Calculations with LDA in FLEUR gave the densities of states near the Fermi level shown here for 10 crystals that contain nickel. All structures had been relaxed with PBEsol before these calculations. Mean atomic mass: obtained from the formula, not computed.

| crystal | DOS within 0.2 eV of the Fermi level (states/eV per atom) | mean atomic mass (u) |
|---|---|---|
| CoNi5 (C2/m) | 1.340 | 58.7 |
| In2NiAu (P3m1) | 0.488 | 121.3 |
| Ni3Pt (Pmmm) | 1.678 | 92.8 |
| Ni3Pt3As2 (P-4m2) | 1.017 | 113.9 |
| YNi5 (P6/mmm) | 1.279 | 63.7 |
| Fe4Co3Ni (P4/mmm) | 1.111 | 57.4 |
| CdNi3C (Pm-3m) | 0.808 | 60.1 |
| MgNi3C (Pm-3m) | 0.851 | 42.5 |
| Y2MgCdNi (Cmmm) | 0.833 | 74.6 |
| FeCoNi (P3m1) | 1.510 | 57.8 |

The highest density of states near the Fermi level in the table belongs to Ni3Pt (1.678 states/eV per atom), the lowest density of states near the Fermi level to In2NiAu (0.488 states/eV per atom). The data give no consistent trend of mean atomic mass with density of states near the Fermi level. Among the 3 crystals that contain cobalt, the density of states near the Fermi level averages 1.320 states/eV per atom. The other crystals average 0.993 states/eV per atom.